Band gap and mean nearest-neighbour distance of crystals of space group P2_1/m

LAK calculations in VASP gave the band gap and mean nearest-neighbour distance listed here for 6 crystals of space group P2_1/m. The mean atomic mass is not a calculated result but follows from the formula.

| crystal | mean atomic mass (u) | band gap (eV) | mean nearest-neighbour distance (Å) |
|---|---|---|---|
| MgSnO2 | 43.75 | 2.461 | 2.03 |
| Si2GeN4 | 26.40 | 4.432 | 1.75 |
| GeSn2P4 | 61.99 | 0.000 | 2.43 |
| Al2AsP | 39.96 | 0.961 | 2.38 |
| GeSn2N4 | 52.30 | 1.115 | 1.94 |
| PbSO3 | 57.45 | 3.845 | 1.74 |

At the extremes of band gap stand Si2GeN4 with 4.432 eV and GeSn2P4 with 0.000 eV. In most pairs of crystals, the one with the larger band gap has the smaller mean nearest-neighbour distance. MgSnO2 goes against this: its band gap is larger than that of GeSn2N4 (2.461 eV against 1.115 eV), yet its mean nearest-neighbour distance is larger (2.03 Å against 1.94 Å). The 3 crystals that contain tin average 1.192 eV in band gap, the others 3.079 eV.